What follows are calculated Debye temperature, volume per atom and heat capacity at 300 K for 7 crystals of space group C2/m. I did the calculations in UPET 0.3.1 at the PET-OMAD-S level.

```
crystal,elastic Debye temperature (K),volume per atom (Å³),isobaric heat capacity at 300 K (J/(K·mol of atoms))
BaMg2SbAs,268.7,28.97,24
NbAs2,396.9,17.77,24
BaMg2BiAs,239.4,29.80,24
ScGa2Cu3O6,456.6,11.45,20
Ga2InCu3O6,424.8,11.76,20
NaLi2Co3O6,701.5,8.45,18
BaSr3Li4P4,358.7,22.36,23
```

I get the largest volume per atom for BaMg2BiAs (29.80 Å³) and the smallest volume per atom for NaLi2Co3O6 (8.45 Å³). The ranking by volume per atom is the ranking by Debye temperature turned upside down, for every crystal in the table. Split by whether they contain barium, the crystals give mean volumes per atom of 27.04 Å³ (those 3) and 12.36 Å³ (the rest).